Entries: 16 films that contain oxygen. For each, ionisation energy, electron affinity and band gap as calculated with HSEsol (unnamed code). Crystal structures were relaxed with PBEsol before these calculations.

| crystal | crystal structure | film | ionisation energy (eV) | electron affinity (eV) | band gap (eV) |
|---|---|---|---|---|---|
| Cs2O(001) | Pnnm | 10.5 Å | 2.184 | 0.96 | 1.23 |
| SnSiO4(100) | I-4 | 7.9 Å | 9.736 | 4.95 | 4.79 |
| BaScIO2(100) | Cmcm | 12.1 Å | 7.073 | 4.20 | 2.87 |
| WTeO6(10-10) | R-3 | 5.9 Å | 9.835 | 6.38 | 3.45 |
| NiWO4(001) | P2/c | 7.3 Å | 7.872 | 4.77 | 3.10 |
| Zn3CdO4(100) | – | 11 Å, Cd at the surface | 6.553 | 4.43 | 2.12 |
| CuScO2(11-20) | P6_3/mmc | 4.8 Å | 4.815 | 1.59 | 3.23 |
| InAgO2(11-20) | R-3m | 6.6 Å | 5.939 | 4.19 | 1.75 |
| Mg3ZnO4(110) | P4/mmm | 6.3 Å | 5.750 | 1.85 | 3.90 |
| SiGeN2O(100) | P2_1 | 14.4 Å | 7.740 | 3.26 | 4.48 |
| NbAlO4(010) | Pnc2 | 4.6 Å | 10.005 | 4.47 | 5.54 |
| GdNbO4(001) | I4_1/a | 8.3 Å | 8.246 | 3.03 | 5.21 |
| TiO2(100) | P2_1/c | 9.4 Å | 8.701 | 4.94 | 3.76 |
| MoO2(111) | – | 8 Å, O at the surface | 5.990 | 3.76 | 2.23 |
| BaSrZn2S2O2(010) | Amm2 | 7.7 Å | 5.334 | 2.15 | 3.18 |
| MgZn3O4(100) | – | 11 Å, Mg at the surface | 6.383 | 3.41 | 2.97 |

Of all entries, WTeO6(10-10) has the largest electron affinity and Cs2O(001) the smallest (6.38 eV and 0.96 eV). Crystals with a higher ionisation energy mostly have a larger electron affinity as well. GdNbO4(001) and Zn3CdO4(100) go against the trend. Ionisation energy: 8.246 eV and 6.553 eV. Electron affinity: 3.03 eV and 4.43 eV, so the electron affinity of GdNbO4(001) is smaller.